**Point defects in crystals that contain zinc: calculated change in volume per atom and distance to the site's neighbours**

All values of change in volume per atom and distance to the site's neighbours in the table refer to 11 point defects in crystals that contain zinc and were computed with UPET at the PET-OMat-S level.

| crystal | crystal structure | defect | change in volume (%) | mean distance to neighbours (Å) |
|---|---|---|---|---|
| ZnS | zinc blende | 6.25% Br | 1.5 | 2.6602 |
| Zn2TeSe | R3m | As-doped, cell of 28 atoms | 0.1 | 2.4323 |
| HfZn2 | cubic Laves | Nb-doped, cell of 24 atoms | -1.0 | 3.0470 |
| Zn2Co3 | P3m1 | 16.7% Al | 4.0 | 2.6304 |
| MgZnTe2 | P3m1 | P-doped, cell of 36 atoms | -1.6 | 2.4238 |
| MgZn2 | P6_3/mmc | 8.33% Li | -0.5 | 3.0647 |
| Zn2SiO4 | I-42d | In-doped, cell of 28 atoms | 4.4 | 2.0752 |
| MgZnSiO4 | Cm | B-doped, cell of 28 atoms | -0.9 | 1.6694 |
| ZnGeAsP | R3m | 25% Al | 0.8 | 2.4458 |
| ZnGa2O4 | spinel | N-doped, cell of 28 atoms | 0.7 | 1.9777 |
| Zn7HgTe8 | Pm | 7.14% B | -1.8 | 2.3964 |

The change in volume per atom is largest for In-doped Zn2SiO4 (4.4 %) and smallest for Zn7HgTe8 with 7.14% B (-1.8 %). Comparing the change in volume per atom with the distance to the site's neighbours, we find no clear trend in this table.